The following table gives Poisson's ratio, estimated Vickers hardness, bulk modulus and maximum zone-centre phonon frequency without LO shift for 9 crystals of three elements. The values were obtained from PET-MAD-S 1.6 calculations performed with UPET.

```
crystal	structure	Poisson's ratio	estimated Vickers hardness (GPa)	bulk modulus (GPa)	max. phonon at Γ, no LO shift (cm⁻¹)
In5Sb4As	I-4m2	0.291	3.35	45.85	200
GaIn6As7	R3m	0.302	3.87	56.33	252
In2AsP	C2	0.306	4.04	59.98	309
Ga2SbP	P-4m2	0.245	5.64	60.86	325
GaIn2P3	I-4m2	0.271	5.62	68.76	345
SiGe3Sn2	P3m1	0.271	4.56	55.76	367
Ga3In2N5	R3m	0.295	11.72	163.07	714
GaAl3N4	Pm	0.239	18.49	193.86	742
B2PN	P-4m2	0.180	28.10	228.37	932
```

As a rule, though not without exception, the crystals with a higher estimated Vickers hardness show a lower Poisson's ratio. The tendency does not hold for Ga3In2N5 compared with SiGe3Sn2. Although the estimated Vickers hardness of Ga3In2N5 is higher, 11.72 GPa as opposed to 4.56 GPa, its Poisson's ratio of 0.295 is higher than the 0.271 of SiGe3Sn2. The 5 crystals that contain indium have a mean Poisson's ratio of 0.293, compared with 0.234 for the rest.